### Calculated ionisation energy and electron affinity for films that contain gallium

Calculated ionisation energy and electron affinity of 8 films that contain gallium. Method r2SCAN+rVV10, program unnamed. The structures used had been relaxed with PBEsol.

| crystal | crystal structure | film | ionisation energy (eV) | electron affinity (eV) |
|---|---|---|---|---|
| AlGa4SbAs4(010) | Cm | 8.1 Å | 5.196 | 4.04 |
| Ga5Sb3AsP(100) | – | 8 Å, P at the surface | 4.996 | 3.98 |
| Al2GaSb3(11-20) | P3m1 | 10.9 Å | 4.963 | 4.28 |
| GaIn3AsN3(11-20) | P3m1 | 5.4 Å | 4.943 | 4.70 |
| Ga5Sb3AsN(100) | – | 8 Å, N at the surface | 4.932 | 3.95 |
| Ga5Sb3As2(100) | – | 8 Å, As at the surface | 4.916 | 3.96 |
| AlGaInSb2P(110) | C222_1 | 17.2 Å | 4.687 | 3.73 |
| Al3Ga2Sb5(100) | C2 | 4.9 Å | 4.670 | 4.65 |

The highest ionisation energy belongs to AlGa4SbAs4(010) at 5.196 eV, the lowest ionisation energy to Al3Ga2Sb5(100) at 4.670 eV. Here, knowing electron affinity says little about ionisation energy.